Density and mean nearest-neighbour distance in a set of crystals of three elements

The following table holds calculated values. It gives the density and mean nearest-neighbour distance for 9 crystals of three elements. The calculations used CHGNet 0.3.0 in the chgnet package. The mean atomic mass is fixed by the composition. It was not calculated.

```
crystal          density (g/cm³)  mean nearest-neighbour distance (Å)  mean atomic mass (u)
GeSnSe2 (Cm)                 5.5                               2.6673                    87
NbAl4Mo (P2)                 5.2                               2.6488                    49
LaFeNi4 (P-6m2)              8.2                               2.5328                    72
CoNiAs2 (Pnnm)               7.8                               2.3881                    67
GaBAs2 (P3m1)                5.3                               2.2182                    58
Ga3AlN4 (Pm-3m)              6.4                               2.1196                    37
MgMoF6 (R-3)                 3.3                               2.0052                    29
HfTiO4 (Pmn2_1)              4.5                               1.8990                    48
MgSiO3 (Cmcm)                4.0                               1.8561                    20
```

GeSnSe2 has the largest mean nearest-neighbour distance in the table, at 2.6673 Å. MgSiO3 has the smallest, at 1.8561 Å. Where the mean nearest-neighbour distance is larger, the mean atomic mass is usually higher too.

Compare NbAl4Mo with CoNiAs2. The mean nearest-neighbour distance is larger for NbAl4Mo (2.6488 Å against 2.3881 Å). The mean atomic mass is lower for NbAl4Mo (49 u against 67 u). This runs against the tendency. The mean nearest-neighbour distance is almost equal for GeSnSe2 (2.6673 Å) and NbAl4Mo (2.6488 Å). The mean atomic mass is not. It is 87 u for GeSnSe2 and 49 u for NbAl4Mo.